This table gives calculated values of the band gap, static permittivity and Debye temperature for 6 crystals that contain oxygen. All values come from PBEsol calculations run in VASP.

```
crystal,band gap (eV),static relative permittivity,elastic Debye temperature (K)
MgTa2O6 (Amm2),3.59,6,236.6
Ba2HfPbO6 (I4/m),2.25,29,320.7
LuYAl2O6 (R3),4.08,17,546.7
TaSbO4 (Pc),2.07,34,362.2
BPS2O2 (C2),2.63,7,545.4
SiO2 (P4_12_12),5.55,4,545.5
```

On the whole, the static permittivity falls as the band gap rises: where the band gap is larger, the static permittivity is mostly lower. One exception is LuYAl2O6, whose band gap of 4.08 eV is larger than the 3.59 eV of MgTa2O6, whilst its static permittivity, 17, is higher than 6. The largest band gap in the table belongs to SiO2 and the smallest band gap to TaSbO4. As a rule, PBEsol gives band gaps smaller than those found in measurements.